Computed lattice parameter a and density of crystals of the Cu3Au type

For 15 crystals of the Cu3Au type I ran PBE calculations in VASP. The table gives the resulting lattice parameter a and density. The mean atomic mass column comes straight from the formula.

| crystal | a (Å) | density (g/cm³) | mean atomic mass (u) |
|---|---|---|---|
| Na3Nb | 4.73 | 2.54 | 40 |
| MgC3 | 3.26 | 2.88 | 15 |
| B3As | 3.38 | 4.60 | 27 |
| YTi3 | 4.33 | 4.76 | 58 |
| Mg3W | 4.20 | 5.76 | 64 |
| BiP3 | 4.27 | 6.46 | 75 |
| Mn3H | 3.37 | 7.18 | 41 |
| NaMo3 | 4.04 | 7.83 | 78 |
| RhTe3 | 4.59 | 8.37 | 121 |
| Mo3H | 3.80 | 8.73 | 72 |
| LaHf3 | 4.64 | 11.25 | 169 |
| Hf3Rh | 4.29 | 13.40 | 160 |
| CoW3 | 3.90 | 17.07 | 153 |
| Pt3Sn | 4.06 | 17.46 | 176 |
| HgRe3 | 3.99 | 19.84 | 190 |

HgRe3 has the highest density in the table, 19.84 g/cm³. Na3Nb has the lowest, 2.54 g/cm³. The density and the mean atomic mass tend to rise together in this table. One exception: Mn3H has a higher density than Mg3W, 7.18 g/cm³ against 5.76 g/cm³, but its mean atomic mass is lower, 41 u against 64 u. For Mg3W the volume per atom is 18.5 Å³, for Mn3H only 9.6 Å³. This outweighs the heavier atoms of Mg3W, so Mg3W ends up less dense, as density is mean atomic mass over volume per atom. Mo3H and NaMo3 break the tendency too. Mo3H has the higher density (8.73 g/cm³ against 7.83 g/cm³), yet its mean atomic mass is lower (72 u against 78 u). The heavier atoms of NaMo3 do not make it the denser of the two. Its volume per atom is 16.5 Å³, compared with 13.7 Å³ for Mo3H, and this larger volume is what lowers its density. With PBE, calculated volumes usually exceed measured ones slightly, which makes densities slightly too low.